# Volume per atom, formation energy and bulk modulus for a set of crystals of three elements

Listed here are 8 crystals of three elements together with their volume per atom, formation energy and bulk modulus, each obtained from an HSE06 calculation in the unnamed code.

| crystal | structure | volume per atom (Å³) | formation energy (eV/atom) | bulk modulus (GPa) |
|---|---|---|---|---|
| Al4Sb3As | Pm-3m | 22.05 | -0.008 | 73.2 |
| Al2SbAs | P4/mmm | 20.79 | -0.060 | 77.1 |
| Al4SbAs3 | Pm-3m | 19.49 | -0.146 | 85.2 |
| CdBiO3 | R3 | 14.39 | -0.956 | 114.1 |
| Ti4C3N | Pm-3m | 9.78 | -1.278 | 288.3 |
| Lu4Se3S | Pm-3m | 21.53 | -1.772 | 94.6 |
| Lu4SeS3 | Pm-3m | 20.15 | -1.905 | 103.4 |
| BaGeO3 | cubic perovskite | 11.88 | -2.138 | 177.2 |

The formation energy is highest for Al4Sb3As and lowest for BaGeO3, with values of -0.008 eV/atom and -2.138 eV/atom. Taken as a whole, the table shows a tendency for the bulk modulus to be lower in crystals whose formation energy is higher.

For CdBiO3 (formation energy -0.956 eV/atom, bulk modulus 114.1 GPa) and Lu4Se3S (formation energy -1.772 eV/atom, bulk modulus 94.6 GPa), the tendency fails: the higher formation energy belongs to CdBiO3, yet its bulk modulus is higher. The 3 crystals that contain antimony have a mean formation energy of -0.071 eV/atom, and the others one of -1.610 eV/atom.